For 13 films that contain silver we have calculated the density of states near the Fermi level, surface energy and mean nearest-neighbour distance with PBE, using VASP, and the results are collected in the following table.

```
crystal            crystal structure   film  DOS within 0.2 eV of the Fermi level (states/eV per atom)  surface energy (J/m²)  mean nearest-neighbour distance (Å)
CuAgO2(010)                     C2/m  4.2 Å                                                      1.166                  1.427                                1.924
BaAgO2(001)                     Cmcm  6.6 Å                                                      0.430                  0.573                                2.190
MgNi2AgGe2(100)               Pmn2_1  4.0 Å                                                      0.638                  0.978                                2.440
CoCuAg(010)                   P2_1/m  5.4 Å                                                      0.896                  1.227                                2.445
CoAg(11-20)                     R-3m  5.4 Å                                                      1.226                  1.102                                2.465
AgSe(110)                zinc blende  4.2 Å                                                      1.145                  0.231                                2.487
Co3Ag(100)                    I4/mmm  5.5 Å                                                      1.419                  1.789                                2.543
NiAg2Pd(110)                    Pmmm  4.6 Å                                                      1.017                  1.001                                2.631
AgIrRu2(110)                    Pmmm  6.7 Å                                                      1.453                  1.798                                2.642
Cu2AgSn(010)                  P2_1/m  6.7 Å                                                      0.324                  0.720                                2.686
CuAg2Sn(100)                    Pmmn  7.1 Å                                                      0.331                  0.655                                2.862
Sr2Ag2PbAs(11-20)              P-6m2  4.7 Å                                                      1.000                  0.593                                2.887
CaAg(001)                       Cmcm  9.4 Å                                                      0.584                  0.640                                2.999
```

For the crystals at hand, the surface energy does not follow the mean nearest-neighbour distance in any recognisable way. The mean nearest-neighbour distance spans a range from 1.924 Å for CuAgO2(010) up to 2.999 Å for CaAg(001).